## Worked example: the outward shift of the neighbours, maximum gap near the Fermi level and defect formation energy of point defects in crystals that contain caesium

In this example we consider 14 point defects in crystals that contain caesium. For each of them the outward shift of the neighbours, maximum gap near the Fermi level and defect formation energy were calculated at the PBE level using the unnamed code, and the results are collected in the following table.

```
crystal     crystal structure                                      defect  mean outward shift of neighbours (Å)  max. gap near the Fermi level (eV)  defect formation energy (eV)
CsNaH2O2                   Pm                Na vacancy, cell of 47 atoms                                  1.23                               2.686                          2.95
Cs2HgPdI6              I4/mmm         Hg-on-Pd antisite, cell of 40 atoms                                  0.24                               0.410                          0.27
Cs2CoNiCl6              P-3m1                Cl vacancy, cell of 29 atoms                                  0.17                               0.394                          1.76
CsRbNi2Cl6              P-6m2  Cl vacancy (site 2 of 2), cell of 29 atoms                                  0.13                               0.533                          1.83
CsKPdBr4                 Pmmm                 K vacancy, cell of 27 atoms                                  0.10                               1.309                          4.13
Cs3TeF                  Pm-3m                Te vacancy, cell of 34 atoms                                  0.08                               1.641                          3.82
Cs2SnCl6                Fm-3m                Cs vacancy, cell of 35 atoms                                  0.07                               2.649                          5.57
CsCu2Br3                 Cmcm                Cs vacancy, cell of 23 atoms                                  0.04                               1.960                          3.14
CsLaZnTe3                Cmcm                Cs vacancy, cell of 35 atoms                                  0.00                               1.647                          3.03
Cs2SnI6                 Fm-3m                Sn vacancy, cell of 35 atoms                                 -0.02                               0.206                          4.95
CsAgO                  I4/mmm                 O vacancy, cell of 35 atoms                                 -0.04                               1.354                          2.62
Cs2MnTe2                 Ibam                Te vacancy, cell of 29 atoms                                 -0.23                               0.848                          3.47
Cs2PtCl6                Fm-3m                Pt vacancy, cell of 35 atoms                                 -0.25                               0.637                          4.54
CsInWMoO8                P3m1   O vacancy (site 4 of 4), cell of 35 atoms                                 -0.49                               2.472                          4.11
```

In this table, defect formation energy and maximum gap near the Fermi level show no clear relation to each other. Among these crystals, the maximum gap near the Fermi level is largest for the Na vacancy in CsNaH2O2 and smallest for the Sn vacancy in Cs2SnI6, with values of 2.686 eV and 0.206 eV respectively.

We treat only neutral defects, and we compute their energies for atoms exchanged with the pure elements.